This table gives 12 crystals of space group C2/m and their volume per atom and maximum atomic spin moment. All values come from PBE calculations run in VASP.

```
crystal,volume per atom (Å³),max. spin moment of an atom (μB)
Fe4Au2Si5Ge2,14.3,0.0
La7Ni2Os2B9,19.8,0.0
Y8Co5C12,14.1,0.0
CoW2AsP2,14.6,0.0
Zn2NiPt3,14.2,0.5
TiTaMn4,12.9,1.2
Ba2RuSnO6,14.3,1.4
Sr2Cr5C4,12.7,2.3
Y2Fe17C2,12.6,2.6
CrPdO2,11.4,2.6
Fe3Ni2AgPt6,14.3,3.2
Li2TaMn3O8,11.1,3.6
```

The volume per atom and the maximum atomic spin moment tend to move in opposite directions. A larger volume per atom usually goes with a smaller maximum atomic spin moment. The tendency does not hold for Fe3Ni2AgPt6 and TiTaMn4. The volume per atom of Fe3Ni2AgPt6 is larger: 14.3 Å³ against 12.9 Å³. But its maximum atomic spin moment is larger: 3.2 μB against 1.2 μB. The comparison of Ba2RuSnO6 with Y8Co5C12 also runs against the tendency. The volume per atom of Ba2RuSnO6 is 14.3 Å³, and that of Y8Co5C12 is 14.1 Å³. The maximum atomic spin moment of Ba2RuSnO6, however, is larger, at 1.4 μB compared with 0.0 μB. A similar volume per atom does not mean a similar maximum atomic spin moment. Zn2NiPt3 and Fe3Ni2AgPt6 have a volume per atom of 14.2 Å³ and 14.3 Å³, but a maximum atomic spin moment of 0.5 μB and 3.2 μB.